We used GPAW with PBE to calculate the net spin moments per atom of 12 crystals that contain lithium. The table shows what came out. All crystal structures come from an earlier relaxation with PBEsol. The mean atomic mass in the table is not a calculated result, since it follows directly from the formula.

| crystal | mean atomic mass (u) | net moment per atom (μB) |
|---|---|---|
| LiVH4 (I4_1md) | 10.32 | 0.333 |
| Li11Co2 (I-43m) | 14.94 | 0.154 |
| Li2FeO3 (Cmc2_1) | 19.62 | 0.000 |
| Li2MnO2 (P-3m1) | 20.16 | 1.000 |
| Li2MnF6 (P4_2/mnm) | 20.31 | 0.333 |
| Li2CoNiO4 (Imma) | 24.44 | 0.127 |
| LiCo3O6 (C2/m) | 27.97 | 0.200 |
| Li3Ni3TeO8 (R-3m) | 30.17 | 0.334 |
| Li2VSe2 (P-4m2) | 44.55 | 0.599 |
| Li2TaOsO6 (R3) | 48.11 | 0.212 |
| Li2FeSe3 (Cmc2_1) | 51.11 | 0.004 |
| Li2FeP2Se6 (P312) | 55.05 | 0.362 |

Knowing the net spin moment per atom of a crystal in this table does not tell us much about its mean atomic mass. The net spin moment per atom is almost the same for LiVH4 (0.333 μB) and Li3Ni3TeO8 (0.334 μB), while the mean atomic mass differs clearly: 10.32 u against 30.17 u. We split the table into the 3 crystals that contain iron and the others. The mean net spin moment per atom is 0.122 μB for the first group and 0.366 μB for the second.